**Table of defect formation energy, outward shift of the neighbours and maximum shift of a host atom for scandium vacancies**

This table holds 9 scandium vacancies. Each row gives the defect formation energy, outward shift of the neighbours and maximum shift of a host atom, calculated with PET-OMat-S in UPET.

| crystal | crystal structure | defect | defect formation energy (eV) | mean outward shift of neighbours (Å) | max. shift of a host atom (Å) |
|---|---|---|---|---|---|
| MgSc2S4 | spinel | Sc vacancy, cell of 27 atoms | 7.5 | 0.254 | 0.885 |
| Sc4InN5 | C2/m | Sc vacancy (site 2 of 2), cell of 29 atoms | 8.9 | 0.155 | 0.164 |
| Sc6InN7 | Immm | Sc vacancy (site 1 of 3), cell of 27 atoms | 9.2 | 0.151 | 0.164 |
| ScInN2 | Amm2 | Sc vacancy (site 2 of 3), cell of 23 atoms | 8.5 | 0.146 | 0.186 |
| Sc2Se3 | R-3 | Sc vacancy (site 2 of 3), cell of 39 atoms | 6.8 | 0.049 | 0.065 |
| ScP | rock salt | Sc vacancy, cell of 31 atoms | 6.1 | 0.024 | 0.028 |
| ScPd3 | Cu3Au type | Sc vacancy, cell of 31 atoms | 1.2 | −0.030 | 0.030 |
| ScCo2 | cubic Laves | Sc vacancy, cell of 23 atoms | 1.6 | −0.040 | 0.350 |
| ScAl3 | Cu3Au type | Sc vacancy, cell of 31 atoms | 2.4 | −0.069 | 0.069 |

Crystals with a higher defect formation energy mostly have a larger outward shift of the neighbours as well. The Sc vacancy in MgSc2S4 has a defect formation energy of 7.5 eV and an outward shift of the neighbours of 0.254 Å. The Sc vacancy in Sc6InN7 has a higher defect formation energy, 9.2 eV. Its outward shift of the neighbours, 0.151 Å, is nonetheless smaller. This pair goes against the trend. The Sc vacancy in ScAl3 and the Sc vacancy in ScPd3 also break the trend. The Sc vacancy in ScAl3 has the higher defect formation energy, 2.4 eV against 1.2 eV. Yet its outward shift of the neighbours is smaller than that of the Sc vacancy in ScPd3, −0.069 Å against −0.030 Å. All defects here are neutral, and we take their energies for atoms exchanged with the pure elements.